Data set: crystals that contain zirconium and their volume per atom, density and formation energy

Below are 8 crystals that contain zirconium. Their volume per atom, density and formation energy were computed at the PBE level with VASP. The mean atomic masses require no calculation. They are taken from the formulas.

| crystal | structure | volume per atom (Å³) | density (g/cm³) | mean atomic mass (u) | formation energy (eV/atom) |
|---|---|---|---|---|---|
| ZrSnH2 | Pmm2 | 15.28 | 5.8 | 53 | 0.0205 |
| ZrPd5 | F-43m | 16.61 | 10.4 | 104 | -0.4174 |
| ZrPtAs2Cl2 | P2/m | 22.84 | 6.1 | 85 | -0.4554 |
| ZrTaNbSe6 | P3m1 | 21.23 | 7.3 | 93 | -0.5876 |
| Zr2Pt2SiGe | R3m | 19.54 | 9.5 | 112 | -1.0213 |
| ZrWSi2O8 | Pm | 10.05 | 6.3 | 38 | -2.4656 |
| Zr3Si4SnS2O14 | Pm | 12.91 | 4.2 | 33 | -2.5154 |
| ZrHfNb2O8 | P-4m2 | 11.06 | 7.3 | 49 | -2.8882 |

Compare any two crystals in the table. In most cases, the one with the higher density also has the higher mean atomic mass. ZrWSi2O8 and ZrSnH2 run against this tendency. Although ZrWSi2O8 has the higher density (6.3 g/cm³, compared with 5.8 g/cm³ for ZrSnH2), its mean atomic mass of 38 u is lower than the 53 u of ZrSnH2. The atoms of ZrSnH2 are heavier than those of ZrWSi2O8. Even so, ZrSnH2 is less dense. Its atoms take up more room, 15.28 Å³ per atom against 10.05 Å³. Density is mean atomic mass divided by volume per atom, and here the volume wins.